## Table of lattice parameter b, formation energy and volume per atom for crystals of space group Pm that contain sulfur

Below are 20 crystals of space group Pm that contain sulfur, each with its lattice parameter b, formation energy and volume per atom as calculated with rev-vdW-DF2 in CP2K 2026.2.

| crystal | b (Å) | formation energy (eV/atom) | volume per atom (Å³) |
|---|---|---|---|
| HfTiSe2S2 | 3.583 | -1.4618 | 22.2 |
| NbMo3SeS7 | 3.247 | -1.0394 | 18.7 |
| V2W2SeS7 | 3.196 | -0.9802 | 18.1 |
| W2Mo2SeS7 | 3.199 | -0.9783 | 18.5 |
| NbW3S8 | 3.243 | -0.9056 | 18.6 |
| Ti2Sn2Se3S5 | 3.605 | -0.8386 | 22.6 |
| MoSeS | 3.256 | -0.8350 | 19.6 |
| NbW3Se2S6 | 3.248 | -0.8184 | 19.4 |
| NbW3Se3S5 | 3.268 | -0.7647 | 19.7 |
| W3MoTeSe3S4 | 3.275 | -0.7201 | 20.1 |
| TaSnSe2S2 | 3.651 | -0.7029 | 24.4 |
| Cd5HgS6 | 4.196 | -0.6584 | 26.1 |
| W3MoTe2Se2S4 | 3.306 | -0.6486 | 20.8 |
| WMo3Te3Se3S2 | 3.381 | -0.5213 | 22.2 |
| W3MoTe4S4 | 3.371 | -0.4830 | 22.2 |
| WMo3Te4Se3S | 3.430 | -0.4071 | 23.8 |
| WMo3Te7S | 3.517 | -0.2220 | 25.8 |
| Ge4Se7S | 3.646 | -0.1488 | 23.0 |
| WSn3Te7S | 4.043 | -0.1248 | 31.2 |
| Re3WTe7S | 3.466 | -0.0103 | 25.4 |

- Crystals with a larger volume per atom mostly have a larger lattice parameter b too.
- Compare WMo3Te4Se3S and HfTiSe2S2. The volume per atom of WMo3Te4Se3S is larger, 23.8 Å³ against 22.2 Å³, but its lattice parameter b is smaller: 3.430 Å against 3.583 Å.
- Of the crystals here, 3 contain tin. The volume per atom averages 26.1 Å³ among them and 21.4 Å³ among the rest.
- The volume per atom ranges from 18.1 Å³ for V2W2SeS7 up to 31.2 Å³ for WSn3Te7S.